For 10 crystals that contain silicon, the table gives the formation energy and mean nearest-neighbour distance as calculated with PET-OMat-S in UPET. The column of mean atomic mass needs no calculation. We read it off the formula.

| crystal | formation energy (eV/atom) | mean nearest-neighbour distance (Å) | mean atomic mass (u) |
|---|---|---|---|
| Si3C2 (C2/m) | 0.294 | 1.804 | 21.7 |
| Si11C (C2) | 0.077 | 2.178 | 26.7 |
| MgMnCu4Si2S8 (Pm) | -0.618 | 2.225 | 40.4 |
| Ni6Si2B (P-62m) | -0.477 | 2.232 | 46.6 |
| CoNi2Ru2Si10 (R3m) | -0.354 | 2.354 | 44.0 |
| SiGe (R3m) | 0.021 | 2.406 | 50.4 |
| SiGe7 (P3m1) | 0.013 | 2.469 | 67.1 |
| ZrTiSi4 (Pmmn) | -0.591 | 2.546 | 41.9 |
| LaCoAgSi2 (I-4m2) | -0.461 | 2.614 | 72.4 |
| Si3Sn2Pb3 (P3m1) | 0.372 | 2.680 | 117.9 |

Crystals with a higher mean atomic mass mostly have a larger mean nearest-neighbour distance as well. Compare Ni6Si2B and ZrTiSi4. The mean atomic mass of Ni6Si2B is higher, 46.6 u against 41.9 u, but its mean nearest-neighbour distance is smaller: 2.232 Å against 2.546 Å. The mean nearest-neighbour distance is largest for Si3Sn2Pb3 and smallest for Si3C2: 2.680 Å against 1.804 Å.